The table lists 6 crystals of space group R3m with their density of states near the Fermi level and maximum atomic spin moment, all calculated with PBE in VASP.

```json
[
  {"crystal": "Ni2Pd2Pt3", "DOS within 0.2 eV of the Fermi level (states/eV per atom)": 1.62, "max. spin moment of an atom (μB)": 0.862},
  {"crystal": "Co3Cu2Pt3", "DOS within 0.2 eV of the Fermi level (states/eV per atom)": 0.78, "max. spin moment of an atom (μB)": 1.962},
  {"crystal": "Fe3SiSn", "DOS within 0.2 eV of the Fermi level (states/eV per atom)": 0.67, "max. spin moment of an atom (μB)": 1.978},
  {"crystal": "Fe3GeSn", "DOS within 0.2 eV of the Fermi level (states/eV per atom)": 0.55, "max. spin moment of an atom (μB)": 2.132},
  {"crystal": "Fe2CoNi", "DOS within 0.2 eV of the Fermi level (states/eV per atom)": 1.15, "max. spin moment of an atom (μB)": 2.548},
  {"crystal": "MnCdO2", "DOS within 0.2 eV of the Fermi level (states/eV per atom)": 0.16, "max. spin moment of an atom (μB)": 4.300}
]
```

Of the crystals in the table, Ni2Pd2Pt3 has the highest density of states near the Fermi level, 1.62 states/eV per atom, and MnCdO2 the lowest, 0.16 states/eV per atom. In most cases a crystal whose maximum atomic spin moment is larger than another's has a density of states near the Fermi level that is lower. One case against the tendency: Fe2CoNi has a maximum atomic spin moment of 2.548 μB and Fe3SiSn one of 1.978 μB, but the density of states near the Fermi level of Fe2CoNi (1.15 states/eV per atom) is higher than that of Fe3SiSn (0.67 states/eV per atom).